Calculated surface energy and mean nearest-neighbour distance for films with (110) faces

Below are 15 films with (110) faces with their surface energy and mean nearest-neighbour distance. All values were calculated in UPET 0.3.1 at the PET-OMAD-S level.

| crystal | crystal structure | film | surface energy (J/m²) | mean nearest-neighbour distance (Å) |
|---|---|---|---|---|
| NbC(110) | rock salt | 7.9 Å | 3.22 | 2.140 |
| TiSi(110) | rock salt | 5.3 Å | 2.10 | 2.474 |
| ZrHfC2(110) | P4/mmm | 7.0 Å | 1.87 | 2.259 |
| Ti3Pd5(110) | P4/mmm | 9.3 Å | 1.61 | 2.581 |
| TaVC2(110) | P4/mmm | 6.5 Å | 1.48 | 2.089 |
| TiIn(110) | P4/mmm | 6.3 Å | 1.34 | 2.896 |
| ZnCu(110) | CsCl type | 10.5 Å | 1.34 | 2.503 |
| TaMo2SbN2(110) | P4mm | 6.5 Å | 1.19 | 2.048 |
| NbSb2(110) | C2/m | 6.7 Å | 1.15 | 2.830 |
| Ga2InP3(110) | Cmc2_1 | 11.7 Å | 0.70 | 2.356 |
| Li3Ag2(110) | P4/mmm | 4.5 Å | 0.63 | 2.722 |
| AlSb(110) | zinc blende | 10.9 Å | 0.61 | 2.649 |
| Pb7SeS6(110) | C2/m | 8.3 Å | 0.42 | 2.711 |
| SnPbTe2(110) | P4/mmm | 19.4 Å | 0.20 | 3.046 |
| CsCl(110) | CsCl type | 8.4 Å | 0.16 | 3.481 |

There is a general tendency here for a larger mean nearest-neighbour distance to go with a lower surface energy. Against the trend, TiSi(110) has a surface energy of 2.10 J/m², higher than the 1.19 J/m² of TaMo2SbN2(110), even though its mean nearest-neighbour distance of 2.474 Å is larger than the 2.048 Å of TaMo2SbN2(110). TiIn(110) and AlSb(110) likewise break the pattern. Although the mean nearest-neighbour distance of TiIn(110) is larger (2.896 Å against 2.649 Å), its surface energy is higher (1.34 J/m² against 0.61 J/m²). Mean surface energy: 2.19 J/m² for the 3 crystals that contain carbon, 0.95 J/m² for the rest.